Selected crystals that contain selenium and their calculated band gap, mean nearest-neighbour distance and density

For 7 crystals that contain selenium, the band gap, mean nearest-neighbour distance and density given here were obtained from calculations with rMS-RPBEl, performed in VASP. Of the quantities listed, the mean atomic mass alone is taken from the formula and not from the calculations.

| crystal | mean atomic mass (u) | band gap (eV) | mean nearest-neighbour distance (Å) | density (g/cm³) |
|---|---|---|---|---|
| PbSe (rock salt) | 143.1 | 0.52 | 3.10 | 7.983 |
| CdPbSe2 (P4/mmm) | 119.4 | 0.00 | 2.99 | 7.426 |
| PtSe2 (Pa-3) | 117.7 | 0.00 | 2.54 | 10.025 |
| CdSe (rock salt) | 95.7 | 0.00 | 2.86 | 6.782 |
| PdSe2 (Pnnm) | 88.1 | 0.00 | 2.49 | 7.059 |
| AlAgSe2 (I-42d) | 73.2 | 1.52 | 2.48 | 4.839 |
| Mg2SiGeSe6 (R3) | 62.3 | 0.56 | 2.52 | 4.630 |

The table shows a tendency for the mean atomic mass to increase along with the density, such that crystals with a higher density mostly have a higher mean atomic mass. A counterexample is provided by PtSe2 and PbSe. With a density of 10.025 g/cm³, PtSe2 exceeds the 7.983 g/cm³ of PbSe in this respect, yet its mean atomic mass is lower: 117.7 u, as opposed to 143.1 u for PbSe. The lower density of PbSe compared with PtSe2, despite its heavier atoms, follows from its greater volume per atom, 29.8 Å³ as opposed to 19.5 Å³. Density being mean atomic mass over volume per atom, the additional space more than compensates for the greater mass. Of all the entries, PtSe2 shows the highest density (10.025 g/cm³), while Mg2SiGeSe6 shows the lowest density (4.630 g/cm³).